Films that contain carbon and their calculated minimum direct gap, surface energy, ionisation energy and mean nearest-neighbour distance

The following data cover 13 films that contain carbon. For each crystal they give the minimum direct gap, surface energy, ionisation energy and mean nearest-neighbour distance, calculated with r2SCAN in the unnamed code.

```
crystal          crystal structure    film  minimum direct gap (eV)  surface energy (J/m²)  ionisation energy (eV)  mean nearest-neighbour distance (Å)
CO2(001)                  P4_12_12   7.1 Å                      6.3                   −0.5                     9.5                                1.316
KSrCO3F(11-20)               P-6m2   5.2 Å                      4.2                    0.5                     5.5                                1.826
RbSrCO3F(11-20)              P-6m2   5.3 Å                      4.2                    0.5                     5.4                                1.843
Si6GeC(11-20)                  R3m   3.7 Å                      1.0                    1.0                     5.2                                2.098
SnGeSiC(11-20)                 R3m   3.8 Å                      1.2                    1.0                     5.1                                1.997
CdCN2(11-20)                  R-3m  15.9 Å                      2.5                    0.6                     5.1                                1.499
Al4C3(11-20)                  R-3m   6.6 Å                      2.0                    2.0                     4.9                                1.947
Ge2Sn3C(11-20)                P3m1   4.1 Å                      0.8                    0.5                     4.7                                2.352
Si2GeC(11-20)                 P3m1   8.7 Å                      0.5                    0.4                     4.6                                1.999
Al2CS(11-20)                   R3m   5.2 Å                      0.3                    1.5                     4.4                                1.987
HfSiC2(11-20)                  R3m   9.8 Å                      1.2                    1.5                     3.8                                1.928
Mg2C(111)             antifluorite  18.8 Å                      1.1                    1.0                     3.0                                2.346
K2PtC2(11-20)                P-3m1   7.8 Å                      0.5                    0.4                     2.6                                2.031
```

At 6.3 eV, the minimum direct gap of CO2(001) is the largest in the set. At 0.3 eV, that of Al2CS(11-20) is the smallest. Where the mean nearest-neighbour distance is larger, the minimum direct gap is usually smaller. Mg2C(111) runs against this tendency when compared with Al2CS(11-20). Its mean nearest-neighbour distance is larger, with 2.346 Å as opposed to 1.987 Å. Its minimum direct gap, however, is larger, with 1.1 eV as opposed to 0.3 eV. A mean minimum direct gap of 4.9 eV is found for the 3 crystals that contain oxygen. The other crystals give a mean of 1.1 eV.